## Calculated band gaps, crystals that contain oxygen

This table holds band gaps of 15 crystals that contain oxygen. None of it is measured. I calculated everything with revPBE in Quantum ESPRESSO. The geometries come from an earlier PBE relaxation. The mean atomic mass column comes straight from the formula.

```
crystal,band gap (eV),mean atomic mass (u)
Ga2O3 (R-3c),2.57,37.5
ZrTi3O8 (P-4m2),2.12,30.2
FeNiO2 (P4/mmm),0.00,36.6
Sr2PdO3 (Immm),0.22,54.9
SiO2 (rutile),5.13,20.0
Ba2TaRuO6 (P4/mmm),0.00,65.3
CaFeO2 (P4/mmm),0.00,32.0
HfO2 (P2_1/c),4.15,70.2
SrZrO3 (Imma),3.62,45.4
IrRuW2O10 (Cm),0.00,58.6
Rb3K3Au2O2 (P-4m2),0.32,80.0
WMoO6 (Cmm2),1.21,47.0
TaClO2 (P4/mmm),1.28,62.1
BaSr2CdFe2O6 (Cm),0.00,52.7
Na4IrO4 (I4/m),0.57,38.7
```

Mean band gap: 0.00 eV for the 3 crystals that contain iron, 1.77 eV for the rest. I find no clear relation between the band gap and the mean atomic mass in this table.